Mean nearest-neighbour distance and density of states near the Fermi level of crystals that contain lead

We calculated the mean nearest-neighbour distance and density of states near the Fermi level of 16 crystals that contain lead with PBE, running the calculations in VASP 6.6.1. The table gathers the results. One column needs no calculation at all: the mean atomic mass comes straight from the formula.

```
crystal              mean nearest-neighbour distance (Å)  mean atomic mass (u)  DOS within 0.2 eV of the Fermi level (states/eV per atom)
SrNb2PbO6 (I-42m)                                   2.18                 57.66                                                       0.33
CdFe4PbB4 (Cmmm)                                    2.11                 58.62                                                       0.57
Zr4ZnPbC2 (P-6m2)                                   2.51                 82.69                                                       0.54
Ti2SiPb (Pmn2_1)                                    2.60                 82.75                                                       0.57
TaFePb2S6 (Fm-3m)                                   2.57                 84.36                                                       0.61
Ge7Pb (Pmm2)                                        2.53                 89.45                                                       0.09
SiPb2C (Pmm2)                                       2.25                113.62                                                       0.33
Ge2SnPb (Pmm2)                                      2.67                117.79                                                       0.21
Si3Sn2Pb3 (Pm)                                      2.61                117.91                                                       0.41
Pd3GePb2 (R-3m)                                     2.75                134.38                                                       0.52
InPb2N (P6_3/mmc)                                   2.78                135.81                                                       0.45
SnPbBiP (R3m)                                       2.81                141.47                                                       0.41
HgPb3Te2S2 (P4/mmm)                                 3.03                142.69                                                       0.33
SrPb (Cmcm)                                         3.33                147.41                                                       0.45
GaPb3 (P6_3/mmc)                                    3.39                172.83                                                       0.56
SnPbBi2 (P3m1)                                      3.16                185.97                                                       0.29
```

Start by finding the ends of the range. GaPb3 has the largest mean nearest-neighbour distance in the table, 3.39 Å, and CdFe4PbB4 has the smallest mean nearest-neighbour distance, 2.11 Å. As a rough rule, crystals with a higher mean atomic mass also tend to have a larger mean nearest-neighbour distance. The trend breaks for SiPb2C and Ti2SiPb: SiPb2C has a higher mean atomic mass (113.62 u, against 82.75 u for Ti2SiPb), but the mean nearest-neighbour distance of SiPb2C is smaller, at 2.25 Å against 2.60 Å.